The following table gathers calculated values of the density, mean nearest-neighbour distance, maximum atomic spin moment and density of states near the Fermi level for 9 crystals of space group P-62m. All of them come from PBEsol calculations carried out in VASP 6.6.1.

```json
[
  {"crystal": "Li6FePb2", "density (g/cm³)": 5.07, "mean nearest-neighbour distance (Å)": 2.8169, "max. spin moment of an atom (μB)": 2.77, "DOS within 0.2 eV of the Fermi level (states/eV per atom)": 0.8},
  {"crystal": "ScFeGe", "density (g/cm³)": 6.29, "mean nearest-neighbour distance (Å)": 2.5417, "max. spin moment of an atom (μB)": 1.67, "DOS within 0.2 eV of the Fermi level (states/eV per atom)": 1.1},
  {"crystal": "LaFeGe", "density (g/cm³)": 7.16, "mean nearest-neighbour distance (Å)": 2.7193, "max. spin moment of an atom (μB)": 2.47, "DOS within 0.2 eV of the Fermi level (states/eV per atom)": 0.9},
  {"crystal": "Fe6Ge2B", "density (g/cm³)": 8.24, "mean nearest-neighbour distance (Å)": 2.2486, "max. spin moment of an atom (μB)": 2.25, "DOS within 0.2 eV of the Fermi level (states/eV per atom)": 0.6},
  {"crystal": "MnRuAs", "density (g/cm³)": 8.97, "mean nearest-neighbour distance (Å)": 2.4928, "max. spin moment of an atom (μB)": 3.52, "DOS within 0.2 eV of the Fermi level (states/eV per atom)": 0.5},
  {"crystal": "GdAgGe", "density (g/cm³)": 9.19, "mean nearest-neighbour distance (Å)": 2.7968, "max. spin moment of an atom (μB)": 6.81, "DOS within 0.2 eV of the Fermi level (states/eV per atom)": 0.2},
  {"crystal": "Co5Cu", "density (g/cm³)": 9.45, "mean nearest-neighbour distance (Å)": 2.4520, "max. spin moment of an atom (μB)": 1.59, "DOS within 0.2 eV of the Fermi level (states/eV per atom)": 0.7},
  {"crystal": "HfMnB", "density (g/cm³)": 11.31, "mean nearest-neighbour distance (Å)": 2.3364, "max. spin moment of an atom (μB)": 1.57, "DOS within 0.2 eV of the Fermi level (states/eV per atom)": 0.6},
  {"crystal": "Ta2CrN3", "density (g/cm³)": 11.88, "mean nearest-neighbour distance (Å)": 1.9804, "max. spin moment of an atom (μB)": 1.62, "DOS within 0.2 eV of the Fermi level (states/eV per atom)": 0.3}
]
```

The mean nearest-neighbour distance and the maximum atomic spin moment broadly go together: where the mean nearest-neighbour distance is larger, the maximum atomic spin moment is usually larger as well. The tendency breaks down for LaFeGe and MnRuAs: LaFeGe has the larger mean nearest-neighbour distance of the two (2.7193 Å against 2.4928 Å), yet its maximum atomic spin moment (2.47 μB) is smaller than that of MnRuAs (3.52 μB). Likewise, Co5Cu and Fe6Ge2B do not follow the general pattern: the mean nearest-neighbour distance is larger for Co5Cu (2.4520 Å) than for Fe6Ge2B (2.2486 Å), while the maximum atomic spin moment is smaller for Co5Cu (1.59 μB) than for Fe6Ge2B (2.25 μB).